## Results for crystals that contain tin: density, minimum optical phonon frequency and maximum zone-centre phonon frequency without LO shift

The table below lists the density, minimum optical phonon frequency and maximum zone-centre phonon frequency without LO shift I have calculated so far for 9 crystals that contain tin, using r2SCAN in the unnamed code. I list the mean atomic mass for reference. It comes from the chemical formula, not from the calculations.

```
crystal             density (g/cm³)  min. optical phonon at Γ (cm⁻¹)  max. phonon at Γ, no LO shift (cm⁻¹)  mean atomic mass (u)
Cd2SnO4 (Pbam)                7.622                            76.93                                 611.5                 58.22
AlCu2Sn3 (Fmm2)               7.378                            68.30                                 173.5                 85.03
Ba2ZrSnO6 (P4/mmm)            6.653                            89.57                                 711.0                 58.06
GeSn2C (P3m1)                 6.075                            51.84                                 531.5                 80.52
Ti3Sn (Fm-3m)                 6.069                           165.56                                 249.5                 65.58
Ag2SnTe3 (Cmc2_1)             5.896                            20.91                                 192.5                119.54
Ge3Sn (P-4m2)                 5.419                            66.89                                 263.1                 84.15
Si2GeSn (P3m1)                4.246                            56.56                                 456.9                 61.88
Si4SnC5 (P3m1)                4.235                           105.94                                 936.7                 29.11
```

Ti3Sn comes out with the highest minimum optical phonon frequency in the table, 165.56 cm⁻¹, while the lowest minimum optical phonon frequency, 20.91 cm⁻¹, belongs to Ag2SnTe3. On the whole, a lower minimum optical phonon frequency is mostly found in the crystals whose mean atomic mass is higher. The trend fails for AlCu2Sn3 and GeSn2C. AlCu2Sn3 leads in mean atomic mass, 85.03 u to 80.52 u, and yet its minimum optical phonon frequency of 68.30 cm⁻¹ is higher than the 51.84 cm⁻¹ of GeSn2C.